# Computed formation energy, maximum atomic spin moment and volume per atom for crystals of space group Cmcm that contain arsenic

Below are 10 crystals of space group Cmcm that contain arsenic. Their formation energy, maximum atomic spin moment and volume per atom were calculated with PBE. The program was VASP. The column with the mean atomic mass needs no calculation. The formula determines it.

| crystal | formation energy (eV/atom) | mean atomic mass (u) | max. spin moment of an atom (μB) | volume per atom (Å³) |
|---|---|---|---|---|
| CrFe2BAs | −0.01 | 50 | 2.05 | 11.5 |
| Rb2Mn5As4 | −0.21 | 68 | 3.83 | 21.9 |
| Rb2CoAs2 | −0.28 | 76 | 1.11 | 30.3 |
| K2CoAs2 | −0.31 | 57 | 1.09 | 27.4 |
| CaFe2Ni3As3 | −0.41 | 61 | 1.55 | 14.9 |
| YNi2AsC | −0.43 | 59 | 0.00 | 14.0 |
| Sr4Co5As5 | −0.48 | 73 | 1.33 | 20.3 |
| BaNi5As3 | −0.51 | 73 | 0.00 | 15.8 |
| V7CrAs2P4 | −0.67 | 49 | 0.00 | 13.7 |
| Ca4Co5AsP4 | −0.70 | 47 | 0.00 | 16.6 |

The formation energy ranges from −0.70 eV/atom for Ca4Co5AsP4 to −0.01 eV/atom for CrFe2BAs. The formation energy and the maximum atomic spin moment tend to rise together. There may be exceptions. The tendency does not hold for Rb2CoAs2 and CaFe2Ni3As3. The formation energy of Rb2CoAs2 is −0.28 eV/atom, that of CaFe2Ni3As3 is −0.41 eV/atom. The maximum atomic spin moment of Rb2CoAs2 is 1.11 μB, that of CaFe2Ni3As3 is 1.55 μB, so it is smaller for Rb2CoAs2.